Here we compare 9 point defects in crystals that contain oxygen. For each one the table gives the change in volume per atom and distance to the site's neighbours. The values come from SevenNet-0+D3(BJ) calculations in SevenNet.

```
crystal,crystal structure,defect,change in volume (%),mean distance to neighbours (Å)
Y2O3,P-3m1,"N-doped, +1% biaxial strain in the (0001) plane, cell of 30 atoms",0.5,2.554
LuTa2InO8,P2,"Sc-doped, cell of 48 atoms",-0.7,2.140
MgZn4O5,R3m,20% N,2.0,2.012
MgZn3O4,Cm,"Cu-doped, cell of 32 atoms",-0.1,2.004
ZrHf3O8,Amm2,"Nb-doped, cell of 24 atoms",-0.5,1.974
Al2Ga2SiO8,Cm,6.25% N,1.1,1.885
Y2Si2O7,P2_1/m,"Fe-doped, cell of 44 atoms",1.1,1.859
Cu2PHO5,Pnnm,"N-doped, cell of 36 atoms",0.4,1.630
YPO4,I4_1/amd,"N-doped, cell of 36 atoms",0.7,1.609
```

The distance to the site's neighbours of N-doped Y2O3 is 2.554 Å. This is the largest value here. The smallest value belongs to N-doped YPO4, at 1.609 Å. We find no clear link between the change in volume per atom and the distance to the site's neighbours in these crystals.